**Electron affinity and ionisation energy in a set of single layers that contain sulfur**

Using HSE06@PBE in GPAW 26.7.0, the electron affinity and ionisation energy were calculated for 9 single layers that contain sulfur, and these values make up the table below. The crystal structures used here had already been relaxed with PBEsol before these calculations were carried out.

| crystal | electron affinity (eV) | ionisation energy (eV) |
|---|---|---|
| Pb2SeS | 2.84 | 4.7 |
| Pb4SeS3 | 2.62 | 4.7 |
| BeAl2S4 | 2.99 | 5.8 |
| MgAl2S4 | 2.84 | 6.0 |
| CaAl2S4 | 3.17 | 6.0 |
| In3Te2S | 3.55 | 6.0 |
| Ga3Tl3Se4S2 | 4.33 | 6.3 |
| PbPS3 | 3.59 | 6.5 |
| HfSnS4 | 5.97 | 7.1 |

Crystals with a larger electron affinity tend to have a higher ionisation energy as well, although this is a general tendency and not a strict rule. Not all crystals fit this pattern, as the case of BeAl2S4 and MgAl2S4 shows: the electron affinity of BeAl2S4 is larger (2.99 eV against 2.84 eV), while its ionisation energy is lower (5.8 eV against 6.0 eV). Of all the crystals in the table, HfSnS4 has the largest electron affinity at 5.97 eV, while Pb4SeS3 has the smallest electron affinity at 2.62 eV.